Computed mean nearest-neighbour distance and lattice parameter c for crystals with the rutile structure that contain oxygen

The following table contains calculated values of the mean nearest-neighbour distance and lattice parameter c for 7 crystals with the rutile structure that contain oxygen. The calculations were performed in SIESTA with RPBE.

```
crystal	mean nearest-neighbour distance (Å)	c (Å)
GeO2	1.9299	2.959
RhO2	1.9806	3.135
RuO2	1.9726	3.139
TiO2	1.9689	2.986
SiO2	1.7836	2.709
IrO2	1.9859	3.197
SnO2	2.1229	3.301
```

- The data indicate that lattice parameter c and mean nearest-neighbour distance tend to increase together. A larger lattice parameter c is mostly accompanied by a larger mean nearest-neighbour distance.
- One exception is RuO2, compared with RhO2. Although the lattice parameter c of RuO2 is larger (3.139 Å against 3.135 Å), its mean nearest-neighbour distance (1.9726 Å) is smaller than that of RhO2 (1.9806 Å).
- At 3.301 Å, the lattice parameter c of SnO2 is the largest in this set. That of SiO2, at 2.709 Å, is the smallest.
- Substituting one element by its heavier group neighbours increases the lattice parameter c step by step (SiO2 2.709 Å, GeO2 2.959 Å, SnO2 3.301 Å).